So far, 15 crystals of the NiAs type have been calculated with PBEsol in the unnamed code, and their formation energy, lattice parameter a and Fermi velocity are listed in the table. Unlike the other columns, the mean atomic mass comes from the formula and not from the calculations.

```
crystal,mean atomic mass (u),formation energy (eV/atom),a (Å),mean Fermi velocity (×10⁵ m/s)
SiSn,73,0.315,3.80,10.6
GePb,140,0.284,3.89,10.3
PdGe,90,-0.398,3.71,6.6
AlAs,51,-0.267,3.73,6.5
TaSi,105,-0.341,3.00,5.5
TiSi,38,-0.596,2.86,4.9
CoAs,67,-0.326,3.51,4.8
LuS,104,-1.873,3.61,4.5
LuSe,127,-1.592,3.74,4.3
NbPt,144,-0.105,4.02,3.5
TiGe,60,-0.468,3.54,3.1
TiSn,83,-0.150,3.82,2.7
CuPt,129,0.372,3.82,2.7
TiTe,88,-0.693,3.61,2.1
TiO,32,-2.586,2.82,2.0
```

Crystals with a larger lattice parameter a mostly have a higher formation energy as well, though not in every case. For LuSe and CoAs, things go the other way: LuSe leads in lattice parameter a with 3.74 Å against 3.51 Å, but its formation energy is lower, at −1.592 eV/atom compared with −0.326 eV/atom. At 4.02 Å, the lattice parameter a of NbPt is the largest in the set, while TiO comes lowest with 2.82 Å. With one element moving down its group, the lattice parameter a rises throughout: TiSi 2.86 Å, TiGe 3.54 Å, TiSn 3.82 Å. The lattice parameter a of TiSi (2.86 Å) is close to that of TiO (2.82 Å), but the formation energy is not: −0.596 eV/atom compared with −2.586 eV/atom.